# The ionisation energy and band gap of films that contain aluminium

The 12 films that contain aluminium in the table below are compared by their ionisation energy and band gap, which were computed with GPAW 26.7.0 at the HSE06@PBE level. The geometries were not relaxed as part of these calculations, but had been relaxed beforehand with PBEsol.

| crystal | crystal structure | film | ionisation energy (eV) | band gap (eV) |
|---|---|---|---|---|
| Al2SbP(11-20) | R3m | 8.2 Å | 5.440 | 1.455 |
| GaAlAs2(11-20) | R3m | 4.0 Å | 5.817 | 2.386 |
| AlBN2(11-20) | P3m1 | 4.3 Å | 5.836 | 3.186 |
| Al3SbAs2(100) | Imm2 | 4.1 Å | 5.844 | 2.459 |
| Al2AsP(11-20) | P3m1 | 7.9 Å | 6.085 | 2.456 |
| AlP(110) | zinc blende | 9.7 Å | 6.196 | 1.682 |
| GaAlP2(11-20) | R3m | 3.9 Å | 6.280 | 2.798 |
| Al3InN4(010) | Cm | 8.0 Å | 6.298 | 2.818 |
| GaAlN2(100) | Pmn2_1 | 7.9 Å | 6.631 | 3.517 |
| AlN(11-20) | wurtzite | 9.4 Å | 6.774 | 4.301 |
| AlGaInN3(001) | P2_1 | 9.8 Å | 6.952 | 2.794 |
| Al2O3(0001) | R-3c | 10.8 Å | 7.878 | 6.523 |

Of all the crystals in the table, Al2O3(0001) has the largest band gap at 6.523 eV, while Al2SbP(11-20) has the smallest band gap at 1.455 eV. There is a tendency in the table for a higher ionisation energy to go together with a larger band gap, even if not every crystal fits it. An example that breaks the trend is AlP(110), whose ionisation energy of 6.196 eV is higher than the 5.836 eV of AlBN2(11-20), but whose band gap of 1.682 eV is smaller than the 3.186 eV of AlBN2(11-20).